Calculated density, volume per atom and formation energy of crystals of space group Cm

UPET was used with PET-MAD-S 1.6 to calculate the density, volume per atom and formation energy of 9 crystals of space group Cm. The table gives the results. The column of mean atomic mass is not output of the calculations. It is taken from the formula.

```
crystal     density (g/cm³)  volume per atom (Å³)  formation energy (eV/atom)  mean atomic mass (u)
Si5Ge6Pb              4.739                  22.9                      0.0881                  65.3
Mg10Al3In             2.415                  21.5                     -0.0267                  31.3
Ga3InAs4              5.340                  24.2                     -0.3976                  78.0
ZrTi3Si8              4.292                  14.8                     -0.5541                  38.3
TaNb3As4P4            7.117                  17.2                     -0.6613                  73.6
AlGa3B2N6             5.096                   9.3                     -0.7759                  28.5
Mg6Te5Se              3.689                  32.4                     -1.1403                  71.9
BaSr3Si4N8            4.585                  14.1                     -1.4063                  39.0
YSc2GaN4              5.404                  11.7                     -1.5907                  38.1
```

The mean atomic mass tends to follow the volume per atom. It is mostly higher where the volume per atom is larger. Mg10Al3In is an exception. Its volume per atom is larger than that of BaSr3Si4N8, 21.5 Å³ against 14.1 Å³. Yet its mean atomic mass is lower, 31.3 u against 39.0 u. The tendency fails for Si5Ge6Pb and TaNb3As4P4 too. With 22.9 Å³ against 17.2 Å³, Si5Ge6Pb has the larger volume per atom. Its mean atomic mass, 65.3 u, is lower than the 73.6 u found for TaNb3As4P4. Split the table in two. The 3 crystals that contain nitrogen average 11.7 Å³ in volume per atom. The others average 22.2 Å³. In volume per atom, Mg6Te5Se leads the table with 32.4 Å³. AlGa3B2N6 comes last with 9.3 Å³.